# Computed effective electron mass, volume per atom and minimum direct gap of crystals that contain selenium

Below are the effective electron mass, volume per atom and minimum direct gap of 9 crystals that contain selenium. These were computed, not measured. We used rev-vdW-DF2 as run in VASP. We did not calculate the mean atomic mass. We read it off the chemical formula.

| crystal | structure | mean atomic mass (u) | electron mass (mₑ) | volume per atom (Å³) | minimum direct gap (eV) |
|---|---|---|---|---|---|
| Hf4Se7S | P3m1 | 108.2 | 0.431 | 24.48 | 1.2 |
| AlInTeSe | P3m1 | 87.1 | 0.112 | 30.47 | 0.3 |
| WMoTe2Se2 | Cm | 115.5 | 0.514 | 23.06 | 1.0 |
| WMoTe3Se | Pm | 123.6 | 0.523 | 24.31 | 0.9 |
| HgWSeO6 | P-42_1m | 62.2 | 1.121 | 13.83 | 2.3 |
| HfSeS | P3m1 | 96.5 | 0.509 | 23.38 | 1.5 |
| Zn4Te3Se | P4mm | 90.4 | 0.259 | 26.15 | 0.5 |
| MoTeSe | P-3m1 | 100.8 | 0.579 | 22.87 | 1.2 |
| ZnPbSeS | P6_3mc | 95.9 | 0.293 | 25.63 | 1.2 |

The largest minimum direct gap belonged to HgWSeO6. It came to 2.3 eV. The smallest belonged to AlInTeSe, at 0.3 eV. Minimum direct gap and volume per atom tended to move in opposite directions. A larger minimum direct gap usually came with a smaller volume per atom.

The tendency failed for Hf4Se7S and WMoTe2Se2. Hf4Se7S had a larger minimum direct gap (1.2 eV against 1.0 eV). But its volume per atom of 24.48 Å³ was larger than the 23.06 Å³ of WMoTe2Se2. Among the crystals that contain tellurium, 5 in all, the minimum direct gap averaged 0.8 eV. The remaining crystals averaged 1.5 eV.

The results did not tell us which crystals can be made. Some of them exist only on paper.